Surface energy, band gap and ionisation energy across films with (11-20) faces

The table below lists the surface energy, band gap and ionisation energy of 14 films with (11-20) faces, all calculated with r2SCAN in VASP 6.6.1.

| crystal | crystal structure | film | surface energy (J/m²) | band gap (eV) | ionisation energy (eV) |
|---|---|---|---|---|---|
| Li2HCl(11-20) | R-3m | 15.0 Å | 0.297 | 4.324 | 5.75 |
| CdHClO(11-20) | P6_3mc | 5.5 Å | 0.508 | 3.465 | 7.60 |
| AlBN2(11-20) | R3m | 5.7 Å | 0.862 | 3.171 | 5.50 |
| GaAlN2(11-20) | R3m | 6.3 Å | 2.255 | 2.428 | 5.91 |
| NaBeAs(11-20) | P6_3/mmc | 9.6 Å | 0.919 | 1.947 | 4.77 |
| Al3AsPN(11-20) | P3m1 | 7.3 Å | 0.416 | 1.725 | 5.51 |
| CdHgS2(11-20) | R3m | 8.3 Å | 0.329 | 1.480 | 6.03 |
| MgCdS2(11-20) | R-3m | 7.6 Å | 0.802 | 1.343 | 5.42 |
| CaCuP(11-20) | P6_3/mmc | 4.0 Å | 1.148 | 1.151 | 3.83 |
| SrCaCu2P2(11-20) | P-3m1 | 4.0 Å | 1.041 | 1.083 | 3.50 |
| ScInCu2O4(11-20) | P-3m1 | 4.9 Å | 1.191 | 0.686 | 4.33 |
| CsCd4P3(11-20) | R-3m | 10.9 Å | 0.453 | 0.490 | 4.09 |
| CsCrS2(11-20) | R-3m | 5.5 Å | 0.503 | 0.437 | 3.10 |
| ZnMoN2(11-20) | P6_3/mmc | 5.8 Å | 2.651 | 0.232 | 4.03 |

There is a general tendency in the table for a higher ionisation energy to go with a larger band gap, although it does not hold for every pair. Compare CdHgS2(11-20) and AlBN2(11-20). Although CdHgS2(11-20) has the higher ionisation energy (6.03 eV, with 5.50 eV for AlBN2(11-20)), its band gap is smaller, at 1.480 eV against 3.171 eV. ScInCu2O4(11-20) and CaCuP(11-20) also break the pattern. Although ScInCu2O4(11-20) has a higher ionisation energy than CaCuP(11-20) (4.33 eV and 3.83 eV respectively), its band gap is smaller: 0.686 eV, compared with 1.151 eV. Of the crystals listed, Li2HCl(11-20) has the largest band gap, at 4.324 eV, whilst ZnMoN2(11-20) has the smallest, at 0.232 eV.